# Table of volume per atom, density, Poisson's ratio and elastic constant C44 for crystals that contain lanthanum

Below are the volume per atom, density, Poisson's ratio and elastic constant C44 of 6 crystals that contain lanthanum, all computed with PBE+D3 using CP2K.

| crystal | structure | volume per atom (Å³) | density (g/cm³) | Poisson's ratio | C44 (GPa) |
|---|---|---|---|---|---|
| LaBi3 | Cu3Au type | 31.255 | 10.172 | 0.418 | 23.84 |
| LaIn3 | Cu3Au type | 26.837 | 7.477 | 0.261 | 31.36 |
| LaHg | CsCl type | 29.028 | 9.710 | 0.344 | 27.93 |
| NaLaPI | P4/mmm | 29.430 | 4.511 | 0.256 | 15.64 |
| LaSn3 | Cu3Au type | 27.784 | 7.397 | 0.292 | 35.71 |
| LaPb3 | Cu3Au type | 30.011 | 10.520 | 0.318 | 27.04 |

In most cases, a crystal with a larger volume per atom has a lower elastic constant C44. LaBi3 and NaLaPI are an exception. With 31.255 Å³ against 29.430 Å³, LaBi3 has the larger volume per atom, yet its elastic constant C44 of 23.84 GPa is higher than the 15.64 GPa of NaLaPI. The highest elastic constant C44 belongs to LaSn3 at 35.71 GPa, the lowest elastic constant C44 to NaLaPI at 15.64 GPa.